# Crystals of two elements, exciton binding energy and refractive index at 589 nm with excitons

Data: exciton binding energy and refractive index at 589 nm with excitons of 8 crystals of two elements, each value calculated in VASP with HSE06+BSE. The geometries come from an earlier relaxation with r2SCAN.

| crystal | binding energy of the lowest direct exciton (eV) | refractive index at 589 nm, with excitons |
|---|---|---|
| CaF2 (P-62m) | 1.4 | 1.6 |
| MgO (P4_2/mnm) | 0.6 | 1.8 |
| CO2 (P4_12_12) | 0.9 | 1.8 |
| CaCl2 (Pnnm) | 1.3 | 1.9 |
| Ta2O5 (C2/m) | 0.7 | 2.1 |
| MgC2 (rutile) | 0.5 | 2.1 |
| ZrO2 (Pbcn) | 0.5 | 2.2 |
| Ta2O5 (Pmmn) | 0.6 | 2.3 |

A larger exciton binding energy generally goes with a lower refractive index at 589 nm with excitons. An exception: Ta2O5 (Pmmn), with a larger exciton binding energy than MgC2 (0.6 eV against 0.5 eV), has a refractive index at 589 nm with excitons of 2.3, which is higher than the 2.1 of MgC2. Mean exciton binding energy: 0.7 eV for the 5 crystals that contain oxygen, 1.1 eV for the rest.